**Volume per atom, density and maximum zone-centre phonon frequency without LO shift: results for crystals that contain bismuth**

Here are the calculated volume per atom, density and maximum zone-centre phonon frequency without LO shift of 6 crystals that contain bismuth. Method: PBE+D3, run in VASP.

<table>
<tr><th>crystal</th><th>structure</th><th>volume per atom (Å³)</th><th>density (g/cm³)</th><th>max. phonon at Γ, no LO shift (cm⁻¹)</th></tr>
<tr><td>CaHgBi</td><td>half-Heusler</td><td>31.024</td><td>8.0</td><td>138.0</td></tr>
<tr><td>CaTlBi</td><td>half-Heusler</td><td>34.474</td><td>7.3</td><td>119.2</td></tr>
<tr><td>Mg3Bi2</td><td>P-3m1</td><td>27.570</td><td>5.9</td><td>238.1</td></tr>
<tr><td>CaAuBi</td><td>half-Heusler</td><td>27.132</td><td>9.1</td><td>172.3</td></tr>
<tr><td>NaBi</td><td>P4/mmm</td><td>27.835</td><td>6.9</td><td>162.0</td></tr>
<tr><td>LiBi</td><td>P4/mmm</td><td>22.998</td><td>7.8</td><td>267.6</td></tr>
</table>

A higher maximum zone-centre phonon frequency without LO shift tends to go with a smaller volume per atom. Mg3Bi2 and CaAuBi break the trend. With 238.1 cm⁻¹, the maximum zone-centre phonon frequency without LO shift of Mg3Bi2 is higher than the 172.3 cm⁻¹ of CaAuBi. The volume per atom of Mg3Bi2 is larger, though: 27.570 Å³ against 27.132 Å³.